### Density of states near the Fermi level, change in volume per atom and distance to the site's neighbours calculated for point defects in crystals that contain rhenium

Calculated values of the density of states near the Fermi level, change in volume per atom and distance to the site's neighbours for 18 point defects in crystals that contain rhenium are summarized below. The calculations used PBEsol as implemented in VASP.

```
crystal    crystal structure                                                               defect  DOS within 0.4 eV of the Fermi level (states/eV per atom)  change in volume (%)  mean distance to neighbours (Å)
ReB2                P6_3/mmc                                           Ga-doped, cell of 24 atoms                                                       0.22                  4.30                           2.0173
Fe3Re               P6_3/mmc                                                               25% Cd                                                       1.16                  3.51                           2.5761
Re2C                P6_3/mmc                                            S-doped, cell of 24 atoms                                                       0.28                  2.71                           2.2628
ReMoO6                  P4mm                                           Nb-doped, cell of 32 atoms                                                       0.15                  1.38                           1.9644
ReTe2                   Pa-3                                                             12.5% Bi                                                       0.90                  1.09                           2.9162
ReSnTe2S2               Imm2                                                               25% As                                                       0.38                  0.79                           2.5947
AlRe2                 I4/mmm                                           Ti-doped, cell of 27 atoms                                                       0.44                  0.63                           2.8248
Re2WO9                P4/mmm                                                              5.56% N                                                       0.17                  0.62                           1.8632
MgTaZnRe               F-43m                                            V-doped, cell of 32 atoms                                                       0.62                  0.44                           2.7667
Re3N                    Amm2  Sn-doped, +3% biaxial strain in the (11-20) plane, cell of 32 atoms                                                       0.51                  0.42                           2.8624
RuRe                    P3m1                                                             6.67% Pt                                                       0.76                  0.30                           2.7091
Re7B3                 P6_3mc                                                              3.57% W                                                       0.51                  0.22                           2.2779
CsGaRe2O6             P4/mmm                                                              16.7% N                                                       0.47                  0.18                           1.8979
Re2N                P6_3/mmc                                            C-doped, cell of 24 atoms                                                       0.36                  0.12                           2.1481
Be4GaRe                F-43m                                           Ge-doped, cell of 48 atoms                                                       0.44                 -0.04                           2.5887
RuReB4                 P-6m2                                           Cu-doped, cell of 24 atoms                                                       0.21                 -0.31                           2.2069
Sr2TiReO6              Fm-3m                                           Ca-doped, cell of 40 atoms                                                       0.36                 -0.41                           2.7522
ReW                     Cmmm                                                             12.5% Mn                                                       0.84                 -1.46                           2.6680
```

Sorting the crystals by change in volume per atom does not bring any clear order into their distances to the site's neighbours. Among these crystals, Ga-doped ReB2 has the largest change in volume per atom, 4.30 %, and ReW with 12.5% Mn the smallest, -1.46 %.